## Calculated minimum optical phonon frequency and elastic constant C11 of crystals that contain molybdenum

Table entries give the minimum optical phonon frequency and elastic constant C11 for 16 crystals that contain molybdenum. These values come from PET-OMat-S calculations carried out in UPET 0.3.1.

| crystal | structure | min. optical phonon at Γ (cm⁻¹) | C11 (GPa) |
|---|---|---|---|
| Al4Ni2Ru2Mo | P3m1 | 76.29 | 147 |
| VMoCl2F6 | Fm-3m | 73.47 | 170 |
| Mo3GeSnC3 | P3m1 | 47.07 | 200 |
| CoNiMoSi3 | R3m | 119.49 | 240 |
| AgMo3 | Cu3Au type | 127.33 | 251 |
| Ti3MoSi2 | P-3m1 | 151.18 | 254 |
| ScTaMo4 | F-43m | 128.02 | 261 |
| TiNi4Mo | F-43m | 66.35 | 301 |
| NbAl3Mo4 | P4/mmm | 63.54 | 311 |
| Ta3Mo2 | I4/mmm | 67.91 | 328 |
| CrMoN2 | P4/mmm | -223.50 | 329 |
| W3Mo4 | R3m | 30.07 | 343 |
| TaPt2Mo5 | P-4m2 | 72.72 | 393 |
| ZrHfMo4N6 | R3 | 130.01 | 407 |
| TiMoCN | P4/mmm | 76.39 | 409 |
| TiMoCN | R3m | 143.06 | 469 |

The minimum optical phonon frequency ranges from -223.50 cm⁻¹ for CrMoN2 to 151.18 cm⁻¹ for Ti3MoSi2. The minimum optical phonon frequency and the elastic constant C11 appear to vary independently of each other within this set. With minimum optical phonon frequencies of 76.29 cm⁻¹ and 76.39 cm⁻¹, Al4Ni2Ru2Mo and TiMoCN (P4/mmm) are close in minimum optical phonon frequency. In elastic constant C11 they are far apart, at 147 GPa and 409 GPa. In this table, an imaginary frequency is written as a negative one. Any negative entry therefore signals an instability of the structure in this form.